Calculated lattice parameter a, bulk modulus and shear modulus of crystals of space group Pmmm that contain silicon

The data set covers 15 crystals of space group Pmmm that contain silicon. Their lattice parameter a, bulk modulus and shear modulus are computed values, from SevenNet-l3i5 calculations run in SevenNet.

| crystal | a (Å) | bulk modulus (GPa) | shear modulus (GPa) |
|---|---|---|---|
| ZrTi3Si4 | 3.8407 | 119.4 | 17.36 |
| HfSi2PbO8 | 2.9772 | 178.4 | 79.64 |
| SiGeSn2O8 | 3.0282 | 210.4 | 111.28 |
| Zr2HfSiO8 | 3.1364 | 229.4 | 71.89 |
| ZrSiGe2O8 | 2.9335 | 212.5 | 107.80 |
| Co3Pd3Si2 | 3.6223 | 183.6 | 62.33 |
| TaW3Si8 | 3.2230 | 212.6 | 96.79 |
| Cu3Pd3Si2 | 3.4640 | 155.7 | 29.51 |
| Pd3Pt3Si2 | 3.8841 | 201.4 | 49.07 |
| HfTi2SiO8 | 2.9696 | 227.4 | 101.40 |
| HfSiGeSnO8 | 3.0085 | 212.6 | 100.63 |
| Ni3Pd3Si2 | 3.6337 | 190.1 | 56.70 |
| SiGePb2O8 | 3.1310 | 150.7 | 73.66 |
| ZrSi2PbO8 | 2.9745 | 175.5 | 74.06 |
| Hf2SiGeO8 | 3.0155 | 228.5 | 117.04 |

Of the crystals listed, ZrSiGe2O8 has the smallest lattice parameter a (2.9335 Å) and Pd3Pt3Si2 the largest (3.8841 Å). In most cases, the entries with a larger lattice parameter a are those with a lower shear modulus. One counter-example is SiGeSn2O8, whose lattice parameter a of 3.0282 Å is larger than the 2.9745 Å of ZrSi2PbO8. Even so, its shear modulus is higher, at 111.28 GPa compared with 74.06 GPa. Averaged over the 9 entries that contain oxygen, the lattice parameter a is 3.0194 Å, compared with 3.6113 Å for the rest.